We calculated the density of states near the Fermi level and work function of 14 films with (101) faces at the PBEsol level with GPAW. The values are listed in the table below. Prior to these calculations, the geometries were optimised with PBE.

| crystal | crystal structure | film | DOS within 0.2 eV of the Fermi level (states/eV per atom) | work function (eV) |
|---|---|---|---|---|
| Cu4SO3(101) | – | 10 Å, S at the surface | 0.47 | 5.148 |
| CuO(101) | – | 10 Å, O at the surface | 0.61 | 5.146 |
| Ni2B(101) | I4/mcm | 8.1 Å | 0.63 | 4.960 |
| AgAu(101) | P4/mmm | 14.4 Å | 0.30 | 4.934 |
| TaSi2(101) | I4/mmm | 9.1 Å | 0.51 | 4.894 |
| Cu4SeO3(101) | – | 10 Å, Se at the surface | 0.48 | 4.814 |
| TiAl(101) | P4/mmm | 13.9 Å | 1.12 | 4.348 |
| KFe2As2(101) | I4/mmm | 3.6 Å | 0.65 | 4.255 |
| BaRu2As2(101) | I4/mmm | 11.9 Å | 0.68 | 4.239 |
| ZnIn2(101) | I4/mcm | 10.9 Å | 0.50 | 4.082 |
| RhPb2(101) | I4/mcm | 11.2 Å | 0.67 | 4.073 |
| BaCr2As2(101) | I4/mmm | 11.8 Å | 0.71 | 4.024 |
| ZrH(101) | P4_2/mmc | 8.2 Å | 0.87 | 3.965 |
| Hf2Ga(101) | I4/mcm | 8.3 Å | 0.98 | 3.799 |

Across the table, the work function is largest for Cu4SO3(101) (5.148 eV) and smallest for Hf2Ga(101) (3.799 eV). On the whole, the density of states near the Fermi level tends to be lower where the work function is larger. TiAl(101) and RhPb2(101) depart from this trend: TiAl(101) has the larger work function (4.348 eV against 4.073 eV), yet its density of states near the Fermi level is higher (1.12 states/eV per atom against 0.67 states/eV per atom).